**Mean nearest-neighbour distance and density of crystals of space group P3m1 that contain sulfur**

Here we list mean nearest-neighbour distance and density for 12 crystals of space group P3m1 that contain sulfur. The calculations used PET-MAD-S 1.6+D3(BJ) and were run in UPET 0.3.1. Mean atomic mass comes from the chemical formula, not from the calculations.

```
crystal,mean nearest-neighbour distance (Å),density (g/cm³),mean atomic mass (u)
Al2CS,2.03,2.7,24.5
Al3Ga5S8,2.32,3.3,42.9
MgZnSeS,2.42,3.7,50.2
GeSnSeS3,2.52,4.6,61.1
Ga8Se5S3,2.41,4.7,65.6
Zn4TeSeS2,2.39,5.0,66.5
ZnCd2SeS2,2.44,5.0,72.2
Zn2Cd2TeSe2S,2.49,5.4,84.1
WSeS,2.45,8.5,98.3
W2TeS3,2.46,8.4,98.6
Hf5Se8S2,2.63,7.2,105.9
Zn4Hg4Te5S3,2.56,6.7,112.4
```

Among these crystals, the density of WSeS is highest, at 8.5 g/cm³. The density of Al2CS is lowest, at 2.7 g/cm³. In most cases, the density is higher where the mean atomic mass is higher. This is a tendency, not a rule.

Zn4Hg4Te5S3 is an exception. Its mean atomic mass is higher than that of WSeS (112.4 u against 98.3 u). Yet its density is lower: 6.7 g/cm³ against 8.5 g/cm³. Density is mean atomic mass divided by volume per atom. Zn4Hg4Te5S3 has the heavier atoms. But its volume per atom is 27.80 Å³, while that of WSeS is 19.29 Å³. The extra room makes Zn4Hg4Te5S3 the less dense crystal.